# Computed substitution energy, distance to the site's neighbours, change in volume per atom and gap between filled and empty levels for point defects in crystals that contain zinc

Each row of the table belongs to one of 10 point defects in crystals that contain zinc and gives substitution energy, distance to the site's neighbours, change in volume per atom and gap between filled and empty levels, calculated with r2SCAN+rVV10 in the unnamed plane-wave code.

| crystal | crystal structure | defect | substitution energy (eV) | mean distance to neighbours (Å) | change in volume (%) | gap between filled and empty levels (eV) |
|---|---|---|---|---|---|---|
| ZnSe | wurtzite | Si-doped, cell of 36 atoms | 3.174 | 2.626 | 1.54 | 0.8 |
| ZnHgS2 | P3m1 | As-doped, cell of 36 atoms | 1.838 | 2.484 | 0.51 | 0.0 |
| ZnCu2SiTe4 | I-42m | Hg-doped, cell of 32 atoms | 0.700 | 2.801 | 1.31 | 0.4 |
| Cu2ZnSnS4 | I-42m | Ru-doped, cell of 32 atoms | 1.249 | 2.252 | −2.19 | 0.3 |
| MgZn2Hg3O6 | P3m1 | Al-doped, cell of 36 atoms | −4.366 | 1.805 | −0.84 | 0.0 |
| ZnS | P6_3mc | Pb-doped, cell of 32 atoms | 2.324 | 2.714 | 3.84 | 1.5 |
| Zn2CdTe3 | P3m1 | Au-doped, cell of 24 atoms | 1.576 | 2.708 | 0.14 | 0.0 |
| ZnCu2GeS4 | I-42m | Ga-doped, cell of 40 atoms | −0.915 | 2.279 | 0.04 | 0.0 |
| ZnGa2O4 | spinel | Ge-doped, cell of 28 atoms | 3.071 | 2.090 | 2.99 | 1.0 |
| Zn2GaNO2 | Cmc2_1 | Ge-doped, cell of 36 atoms | 1.500 | 1.831 | 0.75 | 0.0 |

As a rule, a larger change in volume per atom goes with a larger gap between filled and empty levels in this table. Compare As-doped ZnHgS2 with Ru-doped Cu2ZnSnS4: As-doped ZnHgS2 has the larger change in volume per atom, 0.51 % against −2.19 %, and still its gap between filled and empty levels (0.0 eV) is smaller than that of Ru-doped Cu2ZnSnS4 (0.3 eV). Here every defect is neutral, and atoms are taken from or added to the pure elements.